Maximum atomic spin moment and formation energy for crystals that contain oxygen

The table lists maximum atomic spin moment and formation energy for 12 crystals that contain oxygen. I calculated all values with PBE+U in VASP.

| crystal | structure | max. spin moment of an atom (μB) | formation energy (eV/atom) |
|---|---|---|---|
| Mg2VAlO5 | Cc | 1.88 | -2.951 |
| Ba2NbNiO6 | Fm-3m | 1.68 | -2.709 |
| LiVSiO5 | P2_1/m | 0.00 | -2.699 |
| Ca4CrRe2O12 | R-3m | 2.73 | -2.674 |
| Li2AlFeO4 | Pc | 4.24 | -2.512 |
| Ca2GaCoO5 | Ima2 | 2.94 | -2.509 |
| SrFe2B2O6 | I4/mcm | 3.74 | -2.477 |
| La3ZrCo5O14 | P1 | 3.00 | -2.468 |
| Ca2FeCoO5 | Cc | 4.15 | -2.337 |
| FePbBO4 | Pnma | 4.31 | -2.097 |
| Sr4Mn6IO18 | I23 | 3.15 | -2.034 |
| MnAg2Se2O8 | C2/c | 4.63 | -1.146 |

The formation energy ranges from -2.951 eV/atom for Mg2VAlO5 to -1.146 eV/atom for MnAg2Se2O8. A higher formation energy tends to go with a larger maximum atomic spin moment, though not in every case. La3ZrCo5O14 and Li2AlFeO4 go against this. La3ZrCo5O14 has the higher formation energy (-2.468 eV/atom against -2.512 eV/atom), yet its maximum atomic spin moment is smaller: 3.00 μB against 4.24 μB. For LiVSiO5 and Ca4CrRe2O12 the formation energy is almost equal (-2.699 eV/atom, -2.674 eV/atom). Their maximum atomic spin moments differ clearly, 0.00 μB and 2.73 μB.